Table of Young's modulus, Fermi velocity and elastic constant C12: crystals of space group F-43m

Calculated with PBEsol in GPAW 26.7.0, the Young's modulus, Fermi velocity and elastic constant C12 of 15 crystals of space group F-43m are collected in the table below.

\begin{tabular}{lrrr}
\hline
crystal & Young's modulus (GPa) & mean Fermi velocity (×10⁵ m/s) & C12 (GPa) \\
\hline
Na2GaIn & 35.69 & 7.605 & 22 \\
Na2AgSn & 43.22 & 7.086 & 31 \\
Li2GaAu & 82.26 & 10.394 & 62 \\
LiCdAuSn & 31.16 & 10.223 & 74 \\
LuYAgOs & 120.95 & 6.071 & 93 \\
LiGaCdPt & 72.92 & 11.008 & 106 \\
ZrInFeCo & 237.23 & 2.167 & 120 \\
LiBeCuIr & 183.61 & 8.662 & 125 \\
TiVIrMo & 315.85 & 3.202 & 144 \\
TiTaIrMo & 317.58 & 4.812 & 147 \\
TiAlCuIr & 158.27 & 2.758 & 181 \\
BeFeNiSi & 306.30 & 2.948 & 194 \\
TaAlCuPt & 104.97 & 4.700 & 195 \\
Fe2CoGe & 230.36 & 3.712 & 199 \\
TaRuWMo & 320.42 & 3.962 & 203 \\
\hline
\end{tabular}

As the Young's modulus increases, the Fermi velocity mostly decreases. Compare TiTaIrMo with TiAlCuIr: the Young's modulus is 317.58 GPa against 158.27 GPa, while the Fermi velocity is 4.812 ×10⁵ m/s against 2.758 ×10⁵ m/s, so TiTaIrMo has the higher Fermi velocity despite the higher Young's modulus.

At 11.008 ×10⁵ m/s, the Fermi velocity of LiGaCdPt is the highest in the set, and at 2.167 ×10⁵ m/s, that of ZrInFeCo is the lowest. Averaged over the 4 crystals that contain lithium, the Fermi velocity is 10.072 ×10⁵ m/s, against 4.457 ×10⁵ m/s for the rest.